**Fermi velocity, density and mean nearest-neighbour distance for a set of crystals that contain gold**

For 11 crystals that contain gold I calculated the Fermi velocity, density and mean nearest-neighbour distance with PBE, running the calculations in VASP 6.6.1. The table lists the results.

| crystal | structure | mean Fermi velocity (×10⁵ m/s) | density (g/cm³) | mean nearest-neighbour distance (Å) |
|---|---|---|---|---|
| Ni2AuIr | Pmmm | 2.06 | 15.45 | 2.5769 |
| AuBiSeS | R3m | 4.98 | 9.18 | 2.7978 |
| YVCoAu | Amm2 | 2.30 | 8.54 | 2.4889 |
| Au2PdSn | F-43m | 8.93 | 13.89 | 2.8859 |
| MgAu | NiAs type | 10.21 | 8.63 | 2.7685 |
| ErAuSn | half-Heusler | 1.07 | 10.31 | 2.9346 |
| CoCu2Au | F-43m | 1.98 | 11.78 | 2.5977 |
| Ni3Au | Cu3Au type | 2.17 | 12.24 | 2.6157 |
| AlAu | CsCl type | 10.50 | 11.17 | 2.7861 |
| GaAuSeS | R3m | 6.09 | 8.13 | 2.6416 |
| InAgAu2 | P-6m2 | 10.26 | 13.20 | 2.9198 |

I could not find a clear link between the density and the mean nearest-neighbour distance in these data. I find the highest density for Ni2AuIr (15.45 g/cm³) and the lowest density for GaAuSeS (8.13 g/cm³).